Computed Fermi velocity and density of states near the Fermi level of crystals that contain silicon

This log entry collects the Fermi velocity and density of states near the Fermi level of 9 crystals that contain silicon, calculated at the rev-vdW-DF2 level in VASP 6.6.1. The geometries used here come from an earlier relaxation with PBEsol. For reference, the mean atomic mass is read off the formula rather than calculated.

```
crystal     structure  mean Fermi velocity (×10⁵ m/s)  mean atomic mass (u)  DOS within 0.2 eV of the Fermi level (states/eV per atom)
TiNbSi2          Immm                           5.433                 49.24                                                        0.5
NbNiSi   half-Heusler                           3.130                 59.89                                                        0.9
NiMoSi   half-Heusler                           2.072                 60.91                                                        1.2
TiSi        rock salt                           3.484                 37.98                                                        0.3
VNiSi    half-Heusler                           1.428                 45.91                                                        1.3
NbSiGeC          P3m1                           5.879                 51.41                                                        0.3
CoSi2        fluorite                           7.580                 38.37                                                        0.3
HgSiSb2        P4/mmm                           9.360                118.05                                                        0.4
SiGe        NiAs type                          11.931                 50.36                                                        0.3
```

Set side by side, density of states near the Fermi level and Fermi velocity mostly run against each other, a higher density of states near the Fermi level going with a lower Fermi velocity. Compared with TiSi, HgSiSb2 has a higher density of states near the Fermi level, 0.4 states/eV per atom against 0.3 states/eV per atom, and nevertheless a higher Fermi velocity, 9.360 ×10⁵ m/s against 3.484 ×10⁵ m/s. Among the 3 crystals that contain nickel, the mean Fermi velocity comes to 2.210 ×10⁵ m/s, while the others have a mean of 7.278 ×10⁵ m/s. Of all entries, SiGe comes out with the highest Fermi velocity (11.931 ×10⁵ m/s) and VNiSi with the lowest Fermi velocity (1.428 ×10⁵ m/s).